Calculated work function and mean nearest-neighbour distance of films with (001) faces that contain silicon

You'll find 19 films with (001) faces that contain silicon listed below together with their work function and mean nearest-neighbour distance, each calculated with PBEsol using VASP 6.6.1.

\begin{tabular}{lrrrr}
\hline
crystal & crystal structure & film & work function (eV) & mean nearest-neighbour distance (Å) \\
\hline
W2MoSi6(001) & C222 & 6.6 Å & 4.4 & 2.52 \\
HfTiSi(001) & Cmcm & 10.7 Å & 3.9 & 2.64 \\
Ba3AgPt2Si3(001) & – & 10 Å, Ag at the surface & 3.0 & 2.63 \\
TiCoSi(001) & Pnma & 10.2 Å & 3.8 & 2.34 \\
PdSi(001) & Pmmn & 20.0 Å & 4.2 & 2.44 \\
ZrSi(001) & Cmcm & 9.4 Å & 3.6 & 2.56 \\
Ni3IrSi4(001) & – & 11 Å, Ir at the surface & 4.7 & 2.28 \\
CoNiSi2(001) & P2\_1 & 4.4 Å & 4.8 & 2.27 \\
HfTaNbSi6(001) & – & 13 Å, Hf at the surface & 3.6 & 2.58 \\
HfTiNi2Si4(001) & – & 10 Å, Hf at the surface & 3.4 & 2.35 \\
ReSi(001) & P2\_13 & 7.1 Å & 4.7 & 2.44 \\
NbPdSi(001) & Pnma & 11.1 Å & 4.3 & 2.50 \\
TiSiGe(001) & C2/c & 8.6 Å & 3.9 & 2.53 \\
WSi2(001) & I4/mmm & 3.9 Å & 4.5 & 2.52 \\
NiRuSiGe(001) & P2\_1 & 4.6 Å & 4.5 & 2.35 \\
Zr2Ti3Si10(001) & – & 11 Å, Zr at the surface & 3.4 & 2.54 \\
CoRuSiGe(001) & P2\_1 & 14.1 Å & 4.7 & 2.35 \\
Co2NiRuSi4(001) & – & 9 Å, Ni at the surface & 4.7 & 2.31 \\
LaNiSi2(001) & Cmcm & 8.2 Å & 3.9 & 2.50 \\
\hline
\end{tabular}

There is a general tendency for the work function to be smaller where the mean nearest-neighbour distance is larger. Take WSi2(001) and TiCoSi(001), which do not fit: the mean nearest-neighbour distance of WSi2(001) is larger (2.52 Å, against 2.34 Å for TiCoSi(001)), whilst its work function is larger (4.5 eV, against 3.8 eV). Comparing W2MoSi6(001) with HfTiNi2Si4(001) turns up another exception. The mean nearest-neighbour distance of W2MoSi6(001) is larger at 2.52 Å, against 2.35 Å for HfTiNi2Si4(001), whereas its work function is larger, at 4.4 eV against 3.4 eV. Although HfTiSi(001) and Ba3AgPt2Si3(001) share nearly the same mean nearest-neighbour distance, 2.64 Å against 2.63 Å, the work function of HfTiSi(001) is 3.9 eV and that of Ba3AgPt2Si3(001) is 3.0 eV, a clear difference.